Crystals of three elements: bulk modulus, density, Debye temperature and electronic permittivity

Below are 19 crystals of three elements. For each one the bulk modulus, density, Debye temperature and electronic permittivity were calculated with LDA, using VASP 6.6.1.

```
crystal                    bulk modulus (GPa)  density (g/cm³)  elastic Debye temperature (K)  electronic relative permittivity
SiGeO4 (Cmmm)                           289.1            5.401                            921                              3.81
Al5GaN6 (P31m)                          209.8            3.837                            853                              4.65
NbAlO4 (Cmmm)                           238.9            5.045                            760                              5.14
SnSiO4 (Cmmm)                           258.4            5.984                            735                              3.98
Mg4CdO5 (Immm)                          169.8            4.877                            714                              3.67
SrTiO3 (cubic perovskite)               200.6            5.291                            711                              6.39
TiGeO3 (cubic perovskite)               210.9            5.057                            642                              9.69
BaTiO3 (cubic perovskite)               194.7            6.334                            635                              6.82
MgP2O6 (C2/m)                            58.5            3.126                            607                              2.86
AlInO3 (R32)                            215.7            6.100                            605                              4.04
SiSn3C4 (P-43m)                         161.5            6.374                            556                              8.94
SrMgO2 (R-3m)                           125.0            4.766                            528                              3.82
CaZrO3 (P3m1)                           158.1            4.940                            457                              4.67
Al3As2P (I-4m2)                          79.9            3.341                            426                              9.11
ScInN2 (P3m1)                           147.8            5.412                            408                              6.82
LaScO3 (P-6m2)                          124.6            4.309                            391                              4.04
CsK3Cl4 (Im-3m)                          27.1            3.066                            247                              2.91
LiAgS (Cmcm)                             24.7            4.761                            184                              7.25
Cs2ICl (R-3m)                            15.9            3.989                            118                              2.90
```

There is a trend. A higher Debye temperature tends to go with a higher bulk modulus. Mg4CdO5 has a higher Debye temperature than AlInO3 (714 K against 605 K). Yet its bulk modulus is lower: 169.8 GPa against 215.7 GPa. MgP2O6 and AlInO3 are almost alike in Debye temperature, with 607 K and 605 K. In bulk modulus they are clearly apart, with 58.5 GPa and 215.7 GPa. The volumes here come from LDA. They are usually slightly smaller than measured, so the densities are slightly high.